We calculated the surface energy, ionisation energy, minimum direct gap and electron affinity of 15 films that contain nitrogen with PBE, using GPAW 26.7.0. The results are shown in the table below.

| crystal | crystal structure | film | surface energy (J/m²) | ionisation energy (eV) | minimum direct gap (eV) | electron affinity (eV) |
|---|---|---|---|---|---|---|
| BaSiN2(001) | Cmce | 7.7 Å | 1.24 | 2.98 | 1.8 | 1.348 |
| YScAlN3(100) | C2/m | 9.6 Å | 2.00 | 3.18 | 0.8 | 2.380 |
| YN(001) | rock salt | 14.7 Å | 0.99 | 3.22 | 0.2 | 3.002 |
| YScInN3(11-20) | P3m1 | 5.0 Å | 2.12 | 3.58 | 0.4 | 3.181 |
| YSc4N5(100) | C2/m | 9.4 Å | 2.79 | 3.77 | 0.7 | 3.115 |
| Sc4InN5(001) | I4/m | 4.5 Å | 1.02 | 3.91 | 1.5 | 2.408 |
| ScInN2(11-20) | R-3m | 9.9 Å | 1.91 | 4.26 | 0.4 | 3.860 |
| AlIn5N6(10-10) | P31m | 5.3 Å | 1.39 | 4.99 | 0.3 | 4.699 |
| InN(11-20) | wurtzite | 3.6 Å | 1.05 | 5.45 | 1.3 | 4.380 |
| ZnSiN2(100) | Pna2_1 | 5.3 Å | 1.61 | 5.46 | 2.4 | 3.308 |
| Al2PN(11-20) | P3m1 | 3.5 Å | 0.36 | 5.70 | 2.7 | 3.080 |
| GaN(10-10) | wurtzite | 8.4 Å | 1.83 | 5.70 | 1.6 | 4.176 |
| Ti2N2O(010) | Cc | 10.3 Å | 1.11 | 6.29 | 1.7 | 4.625 |
| Si2CN4(100) | Aea2 | 8.3 Å | 1.20 | 6.51 | 3.7 | 2.869 |
| BN(110) | zinc blende | 16.7 Å | 2.78 | 6.70 | 3.0 | 4.172 |

If we compare the surface energy with the electron affinity, no clear pattern appears. Knowing one of them here does not tell us much about the other. We can split the table into two groups. The 5 crystals that contain scandium have an average surface energy of 1.97 J/m², and the other crystals average 1.36 J/m².